The Fermi velocity and volume per atom shown here for 9 crystals of two elements were obtained by calculation, with rev-vdW-DF2 as the method and CP2K as the program.

```
crystal           mean Fermi velocity (×10⁵ m/s)  volume per atom (Å³)
NbSi2 (I4/mmm)                              6.71                14.938
AlRh (CsCl type)                            5.46                13.452
PbC3 (P-4m2)                                6.57                12.190
NbS2 (R3m)                                  2.33                19.429
NbAl (I4_1/amd)                             4.29                16.971
NbSe2 (R-3m)                                4.41                22.534
NaBi (P4/mmm)                               9.94                29.264
YZn (CsCl type)                             2.97                22.544
ScCd (CsCl type)                            3.24                21.808
```

We see no systematic link between the Fermi velocity and the volume per atom among these crystals. Of all the crystals listed, NaBi has the highest Fermi velocity (9.94 ×10⁵ m/s) and NbS2 the lowest (2.33 ×10⁵ m/s).